### Table of band gaps for crystals of space group R32

For 10 crystals of space group R32, I calculated the band gaps with HSE06@PBE in GPAW. The results are in the table below. The crystal structures had been relaxed beforehand with r2SCAN. The column for mean atomic mass requires no calculation, since it follows from the formula.

```
crystal	mean atomic mass (u)	band gap (eV)
GaInO3	46.51	3.2
CaZrIn2O6	45.69	4.2
BaZrAl2O6	37.85	5.0
SrZrAl2O6	32.88	5.5
LaYO3	55.16	5.6
CaZrAl2O6	28.13	5.7
RbZn2BCl2O3	38.44	5.7
KBe2BH2O3	13.11	6.0
LaLuAl2O6	46.38	7.1
LuYAl2O6	41.38	7.2
```

At 7.2 eV, the band gap of LuYAl2O6 is the largest in the table. That of GaInO3, at 3.2 eV, is the smallest. The mean atomic mass does not follow the band gap in any clear way here.

The series CaZrAl2O6 5.7 eV, SrZrAl2O6 5.5 eV, BaZrAl2O6 5.0 eV varies a single element down its group, and the band gap drops with each step. Of the crystals in the table, 5 contain aluminium. Their mean band gap is 6.1 eV, while that of the others is 4.9 eV. For SrZrAl2O6 and LaYO3, the band gap hardly differs (5.5 eV against 5.6 eV), while the mean atomic mass differs clearly (32.88 u against 55.16 u).